Using LAMMPS, the surface energy and mean nearest-neighbour distance of 15 films that contain tungsten were calculated with EAM. The results are set out in the table below.

| crystal | crystal structure | film | surface energy (J/m²) | mean nearest-neighbour distance (Å) |
|---|---|---|---|---|
| W3Mo(010) | Immm | 6.8 Å | 2.458 | 2.7172 |
| W5Mo2(100) | Fmmm | 4.8 Å | 2.839 | 2.7153 |
| W5Mo(010) | Cmmm | 9.0 Å | 2.500 | 2.7182 |
| Ta3WMo2(110) | P4/mmm | 9.0 Å | 2.171 | 2.7530 |
| AgW3(010) | Immm | 4.4 Å | 1.694 | 2.7377 |
| W2Mo3(100) | C2/m | 19.2 Å | 2.537 | 2.7083 |
| TaW(010) | Cmme | 9.2 Å | 2.243 | 2.7570 |
| TaWMo(010) | Cmmm | 13.5 Å | 2.292 | 2.7509 |
| TaW2(010) | Fmmm | 4.6 Å | 2.344 | 2.7190 |
| TiW7(010) | Cmmm | 6.7 Å | 2.396 | 2.7321 |
| Ti2TaW3(11-20) | P3m1 | 6.7 Å | 1.985 | 2.7380 |
| TiW3(010) | Cmmm | 4.5 Å | 2.229 | 2.7262 |
| W4Mo(010) | Fmmm | 6.7 Å | 2.487 | 2.7183 |
| Ta2WMo3(010) | Amm2 | 9.2 Å | 2.203 | 2.7333 |
| WMo6(001) | C2/m | 5.2 Å | 2.608 | 2.6619 |

As a rule, though not always, the crystals whose mean nearest-neighbour distance is larger are those whose surface energy is lower. The tendency has exceptions. One is TaW(010), which has a larger mean nearest-neighbour distance than AgW3(010) (2.7570 Å against 2.7377 Å) but a surface energy of 2.243 J/m², higher than the 1.694 J/m² of AgW3(010). If we separate the 9 crystals that contain molybdenum from the rest, we find a mean surface energy of 2.455 J/m² for them and of 2.148 J/m² for the others.